# Table of calculated band gaps: crystals of two elements

This memo collects calculated band gaps for 8 crystals of two elements. The calculations were run with DD-RSH-CAM in VASP 6.6.1. The calculations were performed on crystal structures previously relaxed with PBEsol. No calculation was needed for the mean atomic mass, since it follows from the formula.

```
crystal    structure  band gap (eV)  mean atomic mass (u)
Y2Se3          P-3m1            2.0                    83
Sc2Se3         P-3m1            2.3                    65
ZnO      zinc blende            3.2                    41
ZnO        rock salt            3.7                    41
PbF2            Pnma            7.1                    82
GeO2        P4_12_12            7.8                    35
MgO        rock salt            8.4                    20
SiO2        P4_12_12           10.7                    20
```

The largest band gap in the table belongs to SiO2 (10.7 eV), and the smallest belongs to Y2Se3 (2.0 eV). In most cases, a higher mean atomic mass goes together with a smaller band gap. Compare PbF2 and ZnO (zinc blende): the mean atomic mass is higher for PbF2 (82 u as opposed to 41 u), yet the band gap of PbF2 is larger, at 7.1 eV against 3.2 eV. Y2Se3 and PbF2 have nearly the same mean atomic mass (83 u and 82 u), yet their values of band gap differ clearly: 2.0 eV and 7.1 eV.